Below are minimum direct gap, mean nearest-neighbour distance and density of 10 crystals that contain silver, calculated with PBE using CP2K 2026.2. Mean atomic mass comes straight from the formula, not from the calculations.

| crystal | minimum direct gap (eV) | mean nearest-neighbour distance (Å) | density (g/cm³) | mean atomic mass (u) |
|---|---|---|---|---|
| LiAgH2 (Pmn2_1) | 2.09 | 1.87 | 4.5 | 29.2 |
| GaAgO2 (P6_3/mmc) | 1.54 | 2.06 | 6.9 | 52.4 |
| LiTa2AgO6 (Cmmm) | 1.79 | 2.08 | 8.0 | 57.3 |
| LuGaAg2O4 (C2/m) | 1.07 | 2.09 | 7.5 | 65.6 |
| NbAgN2 (R-3m) | 1.07 | 2.24 | 7.4 | 57.2 |
| AgGaS2 (R3m) | 0.81 | 2.47 | 5.1 | 60.4 |
| RbAgS (I4/mmm) | 1.94 | 2.70 | 3.3 | 75.1 |
| YAgS2 (R-3m) | 2.25 | 2.77 | 5.0 | 65.2 |
| Cs2InAgCl6 (Fm-3m) | 0.96 | 2.84 | 3.8 | 70.1 |
| Cs2AgSbBr6 (Fm-3m) | 1.87 | 3.09 | 4.4 | 97.5 |

- At 3.09 Å, the mean nearest-neighbour distance of Cs2AgSbBr6 is the largest here. The mean nearest-neighbour distance of LiAgH2, 1.87 Å, is the smallest.
- A larger mean nearest-neighbour distance usually goes with a higher mean atomic mass.
- One exception is AgGaS2. Its mean nearest-neighbour distance is larger than that of LuGaAg2O4 (2.47 Å vs 2.09 Å), but its mean atomic mass is lower (60.4 u vs 65.6 u).